# Crystals that contain hydrogen and their transverse speed of sound, volume per atom and refractive index

For 10 crystals that contain hydrogen, the transverse speed of sound, volume per atom and refractive index were calculated with PBEsol. The calculations were run in VASP 6.6.1, and the results are collected in the table below.

| crystal | structure | transverse speed of sound (km/s) | volume per atom (Å³) | long-wavelength refractive index |
|---|---|---|---|---|
| CsH | rock salt | 1.4 | 30.68 | 1.816 |
| Na4HI3 | Pm-3m | 1.7 | 30.36 | 1.854 |
| Cs3KH4 | Pm-3m | 1.6 | 29.06 | 1.788 |
| Li4HI3 | Pm-3m | 2.1 | 23.18 | 2.076 |
| Ba3Al3SiGe2H3 | R3 | 3.0 | 20.53 | 3.907 |
| Sr4H4BrCl3 | I4mm | 2.5 | 19.39 | 1.952 |
| KPH2SeO3 | Cm | 2.3 | 14.74 | 1.735 |
| AlGaH6 | Imma | 4.1 | 11.84 | 2.196 |
| SrCaOsH6 | F-43m | 2.6 | 11.11 | 2.143 |
| InHO2 | Pmn2_1 | 3.3 | 9.93 | 2.067 |

A larger volume per atom usually goes together with a lower transverse speed of sound in this table. The tendency does not hold for Ba3Al3SiGe2H3 and KPH2SeO3. Of the two, Ba3Al3SiGe2H3 has the larger volume per atom, at 20.53 Å³ compared with 14.74 Å³. Its transverse speed of sound, however, is higher: 3.0 km/s compared with 2.3 km/s. The transverse speed of sound ranges from 1.4 km/s for CsH to 4.1 km/s for AlGaH6.